### Calculated distance to the site's neighbours, density of states near the Fermi level and change in volume per atom for a set of point defects in crystals that contain silicon

For 7 point defects in crystals that contain silicon, the distance to the site's neighbours, density of states near the Fermi level and change in volume per atom given below were computed with GPAW at the LDA level.

| crystal | crystal structure | defect | mean distance to neighbours (Å) | DOS within 0.4 eV of the Fermi level (states/eV per atom) | change in volume (%) |
|---|---|---|---|---|---|
| WSi2 | I4/mmm | 25% Ga | 2.6353 | 0.3 | 3.044 |
| SiGeSn2 | Pmm2 | 12.5% As, +0.5% biaxial strain in the (001) plane | 2.6315 | 0.2 | −1.012 |
| WMoSi3Ge | P4mm | Nb-doped, cell of 24 atoms | 2.6235 | 0.2 | 0.968 |
| SiGe2Sn | P3m1 | 25% As, +2% biaxial strain in the (0001) plane | 2.5904 | 0.3 | −0.512 |
| Ta5Si3 | I4/mcm | 10% Nb | 2.5309 | 0.4 | 0.106 |
| VPtSi | half-Heusler | 25% Al | 2.5169 | 0.8 | 0.700 |
| Si2GeC | Cm | 16.7% B | 1.9761 | 0.1 | 0.741 |

The present results reveal no clear association between change in volume per atom and distance to the site's neighbours. Of all entries, WSi2 with 25% Ga shows the largest distance to the site's neighbours, 2.6353 Å, whereas the distance to the site's neighbours of Si2GeC with 16.7% B, 1.9761 Å, is the smallest.